## Calculated volume per atom, formation energy, minimum optical phonon frequency and maximum zone-centre phonon frequency without LO shift of crystals of space group Pmmn

The calculations used r2SCAN in the unnamed plane-wave code and cover 11 crystals of space group Pmmn. For each, the table gives the volume per atom, formation energy, minimum optical phonon frequency and maximum zone-centre phonon frequency without LO shift.

```json
[
  {"crystal": "Nb2O5", "volume per atom (Å³)": 14.029, "formation energy (eV/atom)": -2.8810, "min. optical phonon at Γ (cm⁻¹)": 39.34, "max. phonon at Γ, no LO shift (cm⁻¹)": 976.98},
  {"crystal": "Ta2O5", "volume per atom (Å³)": 13.813, "formation energy (eV/atom)": -3.0749, "min. optical phonon at Γ (cm⁻¹)": 26.93, "max. phonon at Γ, no LO shift (cm⁻¹)": 1005.18},
  {"crystal": "CuIr", "volume per atom (Å³)": 13.186, "formation energy (eV/atom)": 0.1072, "min. optical phonon at Γ (cm⁻¹)": 96.26, "max. phonon at Γ, no LO shift (cm⁻¹)": 224.00},
  {"crystal": "YScN2", "volume per atom (Å³)": 13.040, "formation energy (eV/atom)": -2.0271, "min. optical phonon at Γ (cm⁻¹)": 120.63, "max. phonon at Γ, no LO shift (cm⁻¹)": 590.06},
  {"crystal": "V2O5", "volume per atom (Å³)": 12.744, "formation energy (eV/atom)": -2.4667, "min. optical phonon at Γ (cm⁻¹)": 66.03, "max. phonon at Γ, no LO shift (cm⁻¹)": 1054.69},
  {"crystal": "ScInN2", "volume per atom (Å³)": 12.003, "formation energy (eV/atom)": -1.0313, "min. optical phonon at Γ (cm⁻¹)": 117.45, "max. phonon at Γ, no LO shift (cm⁻¹)": 584.41},
  {"crystal": "HfTiN2", "volume per atom (Å³)": 10.652, "formation energy (eV/atom)": -1.8162, "min. optical phonon at Γ (cm⁻¹)": 151.31, "max. phonon at Γ, no LO shift (cm⁻¹)": 683.40},
  {"crystal": "ScGaN2", "volume per atom (Å³)": 10.408, "formation energy (eV/atom)": -1.1553, "min. optical phonon at Γ (cm⁻¹)": -69.98, "max. phonon at Γ, no LO shift (cm⁻¹)": 653.19},
  {"crystal": "HfVN2", "volume per atom (Å³)": 10.075, "formation energy (eV/atom)": -1.4675, "min. optical phonon at Γ (cm⁻¹)": 138.35, "max. phonon at Γ, no LO shift (cm⁻¹)": 682.15},
  {"crystal": "ScAlN2", "volume per atom (Å³)": 9.877, "formation energy (eV/atom)": -1.7245, "min. optical phonon at Γ (cm⁻¹)": 122.81, "max. phonon at Γ, no LO shift (cm⁻¹)": 705.22},
  {"crystal": "RuB2", "volume per atom (Å³)": 8.963, "formation energy (eV/atom)": -0.3128, "min. optical phonon at Γ (cm⁻¹)": 138.42, "max. phonon at Γ, no LO shift (cm⁻¹)": 832.61}
]
```

The formation energy is highest for CuIr and lowest for Ta2O5. There is a tendency for the formation energy to be lower where the maximum zone-centre phonon frequency without LO shift is higher. RuB2 and YScN2 run against this tendency. RuB2 has the higher maximum zone-centre phonon frequency without LO shift of the two (832.61 cm⁻¹ against 590.06 cm⁻¹), yet its formation energy is higher (-0.3128 eV/atom against -2.0271 eV/atom). The table reports imaginary phonon frequencies with a negative sign. Any such frequency implies that the structure is not stable in this form.